## Table of maximum atomic spin moment and change in volume per atom for molybdenum-doped crystals

Calculated with PBEsol in the unnamed code: maximum atomic spin moment and change in volume per atom for 8 molybdenum-doped crystals.

```
crystal     crystal structure                      defect  max. spin moment of an atom (μB)  change in volume (%)
Cu2ZnSnSe4              I-42m  Mo-doped, cell of 40 atoms                             1.237                  -1.1
CrIr3              Cu3Au type  Mo-doped, cell of 32 atoms                             1.764                   0.8
FeNi3              Cu3Au type  Mo-doped, cell of 32 atoms                             2.985                   1.3
Si                       Cmcm  Mo-doped, cell of 36 atoms                             1.225                   0.9
Cu2ZnSnS4                 I-4  Mo-doped, cell of 40 atoms                             1.127                  -1.1
ZrO2                   P2_1/c  Mo-doped, cell of 24 atoms                             1.141                  -1.2
La2BiO2                I4/mmm  Mo-doped, cell of 25 atoms                             3.333                   2.4
GaP               zinc blende  Mo-doped, cell of 32 atoms                             0.539                   0.2
```

On the whole, maximum atomic spin moment follows change in volume per atom: the larger the change in volume per atom, the larger the maximum atomic spin moment, with exceptions. Mo-doped GaP and Mo-doped ZrO2 go against this: Mo-doped GaP has the larger change in volume per atom (0.2 % against -1.2 %) but the smaller maximum atomic spin moment (0.539 μB against 1.141 μB). The maximum atomic spin moment of Mo-doped La2BiO2, 3.333 μB, is the largest in the table. That of Mo-doped GaP, 0.539 μB, is the smallest.